Films that contain selenium compared by ionisation energy and band gap

Below are 8 films that contain selenium. For each, the table gives ionisation energy and band gap, calculated with PBE in GPAW 26.7.0. Structure relaxation was done separately, with PBEsol.

```
crystal           crystal structure                     film  ionisation energy (eV)  band gap (eV)
Mg4TeSeS2(11-20)               P3m1                    4.2 Å                     6.3          3.248
MgZnSe2(11-20)                 P3m1                   10.2 Å                     5.9          2.344
BeCdSeS(11-20)                  R3m                    5.8 Å                     6.0          2.301
Al6SeC3S2(10-10)                  –  10 Å, Al at the surface                     4.7          1.569
Cd4Se3S(10-10)                    –   15 Å, S at the surface                     5.8          1.135
ZrSe2(100)                   Pca2_1                   13.3 Å                     4.1          0.813
GeSe(11-20)                     R3m                    7.8 Å                     4.7          0.751
PdSeS(010)                   P2_1/c                    5.7 Å                     5.2          0.540
```

Of all the crystals here, Mg4TeSeS2(11-20) has the highest ionisation energy. Its value is 6.3 eV. The lowest ionisation energy is that of ZrSe2(100), 4.1 eV. As a rule, a higher ionisation energy goes with a larger band gap. Some crystals may not follow it.

PdSeS(010) goes against this. Its ionisation energy is higher than that of ZrSe2(100), 5.2 eV against 4.1 eV. Yet its band gap is smaller: 0.540 eV against 0.813 eV. Split the table in two. The 5 crystals that contain sulfur average 5.6 eV in ionisation energy, the others 4.9 eV.